**The band gaps of crystals that contain zinc**

Listed below are 10 crystals that contain zinc together with their band gaps, as calculated with r2SCAN+D3(BJ) using VASP. Before these calculations, all structures were relaxed with r2SCAN. The mean atomic mass requires no calculation, since it is determined by the formula alone.

```
crystal	structure	band gap (eV)	mean atomic mass (u)
ZnCu2SiSe4	I-4	1.1	67.06
SrZn2N2	P-3m1	0.9	49.28
ZnSnSbAs	I2_12_12_1	0.0	95.19
ZnSnAsP	Pmm2	0.4	72.50
ZnAu2SiSe4	I-4	0.3	100.41
ZnCu2SnSeS3	P1	0.4	60.79
ZnSnO2	Imma	1.7	54.02
ZnTe	zinc blende	1.8	96.49
ZnCdHgTe3	P3m1	0.5	126.86
Li6ZnCu	P-6m2	0.0	21.32
```

ZnSnSbAs and ZnTe differ little in mean atomic mass (95.19 u and 96.49 u) but markedly in band gap (0.0 eV and 1.8 eV). The mean atomic mass and the band gap show no clear relation in this table.